For 8 point defects in crystals that contain oxygen, the following table gives the outward shift of the neighbours and maximum shift of a host atom. All values were calculated with SevenNet-l3i5+D3(BJ), using SevenNet 0.13.0.

| crystal | crystal structure | defect | mean outward shift of neighbours (Å) | max. shift of a host atom (Å) |
|---|---|---|---|---|
| Sc3Al3WO12 | R3 | Al vacancy, cell of 37 atoms | 0.35 | 0.8 |
| Ta8Ag2O21 | C2/m | O vacancy (site 6 of 8), cell of 30 atoms | 0.23 | 0.2 |
| Ta3NbO10 | P1 | O vacancy (site 1 of 10), cell of 27 atoms | 0.09 | 0.1 |
| MnCr2O4 | spinel | Mn vacancy (site 2 of 2), cell of 27 atoms | 0.03 | 0.1 |
| La2LuY3O9 | P3m1 | O vacancy (site 6 of 9), cell of 44 atoms | 0.01 | 0.2 |
| HfO2 | P4_2/nmc | O vacancy, +3% biaxial strain in the (001) plane, cell of 23 atoms | -0.03 | 0.1 |
| ZnGa2O4 | spinel | O vacancy, cell of 27 atoms | -0.17 | 0.5 |
| CdO | P4_2/mnm | O vacancy, cell of 31 atoms | -0.31 | 0.3 |

In this table, maximum shift of a host atom and outward shift of the neighbours show no clear relation to each other. No crystal in the table exceeds the Al vacancy in Sc3Al3WO12 in outward shift of the neighbours, which reaches 0.35 Å there, and none falls below the O vacancy in CdO, at -0.31 Å.